## Calculated distance to the site's neighbours, change in volume per atom and substitution energy of point defects in crystals that contain silicon

This table covers 9 point defects in crystals that contain silicon. For each crystal it gives the distance to the site's neighbours, change in volume per atom and substitution energy. The values come from calculations with PET-OMat-S, run in UPET 0.3.1.

| crystal | crystal structure | defect | mean distance to neighbours (Å) | change in volume (%) | substitution energy (eV) |
|---|---|---|---|---|---|
| SiC | wurtzite | N-doped, cell of 36 atoms | 1.9157 | −0.686 | −1.10 |
| NbSiAs | P4/nmm | Zr-doped, cell of 24 atoms | 2.7619 | 1.311 | −0.41 |
| Si3Ge3N8 | Cc | B-doped, cell of 28 atoms | 1.6337 | −4.219 | 0.16 |
| Si7Ge5 | R3 | Sb-doped, cell of 24 atoms | 2.6217 | 2.116 | 0.78 |
| SiGe5 | C222_1 | B-doped, cell of 24 atoms | 2.1563 | −3.740 | 0.81 |
| WSiGe | Cmmm | As-doped, cell of 36 atoms | 2.7266 | 0.662 | 0.90 |
| V5Si3 | P6_3/mcm | W-doped, cell of 32 atoms | 2.5277 | 0.973 | 0.98 |
| MgSiP2 | I-42d | In-doped, cell of 40 atoms | 2.5974 | 0.298 | 1.09 |
| SiGe | P2/m | Bi-doped, cell of 24 atoms | 2.6757 | 3.194 | 1.42 |

The distance to the site's neighbours ranges from 1.6337 Å for B-doped Si3Ge3N8 to 2.7619 Å for Zr-doped NbSiAs. The table shows a tendency. The distance to the site's neighbours mostly grows with the change in volume per atom. Compare Sb-doped Si7Ge5 with As-doped WSiGe. The change in volume per atom is larger for Sb-doped Si7Ge5 (2.116 % against 0.662 %). The distance to the site's neighbours is smaller for Sb-doped Si7Ge5 (2.6217 Å against 2.7266 Å). This runs against the tendency.

Every defect is neutral. The pure elements serve as the source and sink of the exchanged atoms.